This table covers 10 crystals of space group R3 that contain oxygen and gives effective electron mass, band gap and formation energy for each. The values come from PBE calculations run in VASP 6.6.1.

```
crystal,electron mass (mₑ),band gap (eV),formation energy (eV/atom)
MgTeO,0.49,0.42,-1.250
HfNi2SnO6,2.32,1.31,-1.719
MgCdGe2O6,0.25,2.28,-1.766
TaNbH2O6,0.72,2.43,-1.945
HfZnCdGeO6,0.28,2.31,-1.988
Al3In3WO12,0.34,2.63,-2.150
LuGa3O6,0.26,2.65,-2.243
LuTaPb2O6,1.03,1.79,-2.304
Y3GaO6,0.46,4.07,-3.072
La2LuAlO6,0.62,4.03,-3.220
```

Sort the rows by formation energy, and the band gap mostly falls. Exceptions exist. Take TaNbH2O6: its formation energy, -1.945 eV/atom, is higher than that of LuTaPb2O6, -2.304 eV/atom. Yet its band gap, 2.43 eV, is larger than that of LuTaPb2O6, 1.79 eV.

PBE usually gives band gaps below the measured values.